### Calculated outward shift of the neighbours and defect formation energy for point defects in crystals that contain gallium

The table below lists the outward shift of the neighbours and defect formation energy of 8 point defects in crystals that contain gallium, calculated with PBE in the unnamed code.

```
crystal      crystal structure                                                      defect  mean outward shift of neighbours (Å)  defect formation energy (eV)
GaAlP2                  Pmn2_1                                Ga vacancy, cell of 31 atoms                                  -0.1                         4.580
Al3GaO6                     R3           Ga-on-Al antisite (site 2 of 3), cell of 70 atoms                                   0.1                         3.050
AlGa5As6                    R3                         As-on-Al antisite, cell of 48 atoms                                   0.1                         2.127
ScGa3C3               P6_3/mmc                         Ga-on-Sc antisite, cell of 56 atoms                                   0.0                         4.331
Ga3InAs4                  Amm2        As vacancy (next to 2 Ga and 2 In), cell of 31 atoms                                  -0.3                         2.040
Ga2In3As2P3                 Cm  Ga-on-In antisite (next to 1 As and 3 P), cell of 30 atoms                                  -0.1                        -0.236
AlGaIn2N4                   Pm                                Ga vacancy, cell of 31 atoms                                   0.3                         7.114
GaBSb2                   P-4m2                          Ga-on-B antisite, cell of 64 atoms                                   0.3                        -1.534
```

For the 3 entries that contain arsenic, the outward shift of the neighbours averages -0.1 Å. For all other entries it averages 0.1 Å. Knowing the defect formation energy of a crystal in this table says little about its outward shift of the neighbours.

Only neutral defects are considered, and the reference for exchanged atoms is the pure elements.